# Table of change in volume per atom and maximum atomic spin moment for selenium-doped crystals

Values of change in volume per atom and maximum atomic spin moment for 14 selenium-doped crystals. They were calculated in VASP 6.6.1 with PBEsol.

| crystal | crystal structure | defect | change in volume (%) | max. spin moment of an atom (μB) |
|---|---|---|---|---|
| BaBr2 | Pnma | Se-doped, cell of 24 atoms | 0.0 | 0.466 |
| FeCo3S8 | R-3 | Se-doped, cell of 24 atoms | 1.1 | 0.638 |
| K2OsBr6 | Fm-3m | Se-doped, cell of 36 atoms | -1.2 | 1.374 |
| Si5SnN8 | Pm | Se-doped, cell of 28 atoms | -0.2 | 0.274 |
| Sc2FeSO3 | P-6m2 | Se-doped, cell of 28 atoms | 1.0 | 3.447 |
| CsI3 | Pnma | Se-doped, cell of 32 atoms | 0.0 | 0.203 |
| KZn2BCl2O3 | R32 | Se-doped, cell of 36 atoms | 1.1 | 0.489 |
| Mn2CuAgSb2 | P-4m2 | Se-doped, cell of 24 atoms | -0.9 | 3.606 |
| CsClO3 | R3m | Se-doped, cell of 35 atoms | 0.6 | 0.192 |
| LiCl | rock salt | Se-doped, cell of 54 atoms | 0.9 | 0.443 |
| CsCl | CsCl type | Se-doped, cell of 32 atoms | 1.1 | 0.478 |
| BaClF | P4/nmm | Se-doped, cell of 24 atoms | 1.4 | 0.484 |
| KFeCl4 | P2_1/c | Se-doped, cell of 24 atoms | -0.9 | 3.724 |
| Mg4AsBr3Cl2 | P-62m | Se-doped, cell of 30 atoms | 0.7 | 0.241 |

The change in volume per atom of Se-doped BaClF is 1.4 %, the largest here. The change in volume per atom of Se-doped K2OsBr6 is -1.2 %, the smallest here. In this table, change in volume per atom and maximum atomic spin moment show no clear relation. The mean change in volume per atom is -0.3 % over the 3 crystals that contain potassium. Over the others it is 0.5 %.